Calculated maximum shift of a host atom and maximum gap near the Fermi level for point defects in crystals that contain arsenic

The unnamed code was used to calculate maximum shift of a host atom and maximum gap near the Fermi level at the r2SCAN level for 12 point defects in crystals that contain arsenic, and the table reports the values obtained.

| crystal | crystal structure | defect | max. shift of a host atom (Å) | max. gap near the Fermi level (eV) |
|---|---|---|---|---|
| Al3SbAs2 | I-4m2 | Al-on-Sb antisite, cell of 54 atoms | 0.169 | 0.717 |
| GaInAs2 | Amm2 | Ga vacancy (site 2 of 2), cell of 31 atoms | 0.258 | 0.376 |
| AlGa2InAs4 | P-4m2 | As vacancy (next to 2 Ga and 2 In), cell of 63 atoms | 0.560 | 0.563 |
| AlIn5SbAs3P2 | P1 | P vacancy (next to 1 Al and 3 In), cell of 35 atoms | 0.489 | 0.288 |
| Al5As2P3 | I-4m2 | Al-on-P antisite (site 1 of 2), cell of 50 atoms | 0.204 | 0.431 |
| Al5GaAs3P3 | P3m1 | As-on-P antisite (site 3 of 3), cell of 48 atoms | 0.061 | 1.643 |
| Ga2AsP | Pm | Ga vacancy (site 6 of 6), cell of 23 atoms | 0.109 | 1.311 |
| Tl3AsSe2S | Cm | Tl-on-As antisite, cell of 28 atoms | 0.447 | 0.744 |
| AlInAsP | P3m1 | Al vacancy, cell of 35 atoms | 0.537 | 1.331 |
| Ga4In3As2P5 | Cm | P vacancy (site 3 of 5), cell of 27 atoms | 0.470 | 0.256 |
| Al3B2AsP4 | R3m | B-on-Al antisite (site 3 of 3), cell of 40 atoms | 0.274 | 0.536 |
| Al2AsP | P3m1 | P-on-Al antisite (site 3 of 6), cell of 48 atoms | 0.058 | 0.297 |

From these data, no systematic connection between maximum shift of a host atom and maximum gap near the Fermi level can be stated. The largest value of maximum gap near the Fermi level is found for the As-on-P antisite in Al5GaAs3P3, the smallest for the P vacancy in Ga4In3As2P5. The two values are 1.643 eV and 0.256 eV.